**Calculated band gaps for crystals that contain sulfur**

For 7 crystals that contain sulfur I give here the band gaps. The values come from my own calculations with PBEsol+D3(BJ), run in GPAW. Before these calculations I relaxed the crystal structures with a different method, rev-vdW-DF2. Unlike the other columns, the mean atomic mass comes from the formula and not from any calculation. PBEsol+D3(BJ) usually gives band gaps below the measured ones.

| crystal | mean atomic mass (u) | band gap (eV) |
|---|---|---|
| Ga4Ag4Se7S (Pm) | 80.95 | 0.0 |
| AgBiSCl2 (Cmcm) | 83.96 | 0.9 |
| Te2S (Fmm2) | 95.75 | 0.0 |
| ZnIn2S4 (P6_3mc) | 60.47 | 0.2 |
| In2CuS4 (P6_3mc) | 60.20 | 0.0 |
| Ga4In4Se7S (Pm) | 82.69 | 0.4 |
| SO2 (Aea2) | 21.35 | 2.5 |

Between mean atomic mass and band gap there is no evident link in these data.